Crystals of space group P4/mmm that contain silicon compared by mean nearest-neighbour distance, formation energy and density

VASP 6.6.1 calculations with SCAN gave the mean nearest-neighbour distance, formation energy and density of the 11 crystals of space group P4/mmm that contain silicon in the table.

```
crystal     mean nearest-neighbour distance (Å)  formation energy (eV/atom)  density (g/cm³)
NiRuSi2                                    2.44                       -0.52             7.79
FeSi2                                      2.33                       -0.31             5.13
SiH2S                                      1.80                        0.15             2.13
RuSi2                                      2.37                       -0.46             6.17
IrRuSi2                                    2.53                       -0.52            11.59
ZrHfRu4Si4                                 2.47                       -0.82             8.61
SiH2Se                                     1.85                        0.24             3.37
SiTeH2                                     1.94                        0.29             4.24
FeRuSi4                                    2.35                       -0.34             5.66
CoRuSi2                                    2.42                       -0.54             7.98
HfTaRu4Si4                                 2.44                       -0.57             9.83
```

Sorting by mean nearest-neighbour distance roughly sorts by density as well, with higher densities mostly among crystals of larger mean nearest-neighbour distance. The tendency fails for NiRuSi2 compared with CoRuSi2. Its mean nearest-neighbour distance is larger (2.44 Å against 2.42 Å), but its density is lower (7.79 g/cm³ against 7.98 g/cm³).